For 10 films that contain silver, the ionisation energy and minimum direct gap were calculated with PBEsol, using VASP, and are collected in the table. The calculations were performed on structures relaxed in advance with PBE.

```
crystal,crystal structure,film,ionisation energy (eV),minimum direct gap (eV)
BaAg2S2(11-20),P-3m1,8.8 Å,4.135,1.0
TlAgTe(010),Pnma,9.9 Å,4.781,1.2
AgBiS(010),Pnma,4.4 Å,5.095,0.6
CuAgBr2(11-20),R3m,8.4 Å,5.273,1.0
AlAgO2(11-20),R-3m,8.7 Å,5.341,1.4
BaAg2SnSe4(010),I222,11.6 Å,5.350,1.0
CuAgCl2(11-20),P3m1,7.9 Å,5.513,1.3
AgCl(001),rock salt,14.0 Å,5.560,2.2
AlAgSe2(110),I-42d,4.3 Å,6.180,2.9
AgGaS2(110),I-42d,4.1 Å,6.362,2.6
```

Of the listed crystals, AgGaS2(110) has the highest ionisation energy, at 6.362 eV, and BaAg2S2(11-20) the lowest, at 4.135 eV. In general, the minimum direct gap is larger where the ionisation energy is higher. An exception is seen for AgBiS(010) and BaAg2S2(11-20): AgBiS(010) has the higher ionisation energy of the two (5.095 eV against 4.135 eV), yet its minimum direct gap is smaller (0.6 eV against 1.0 eV).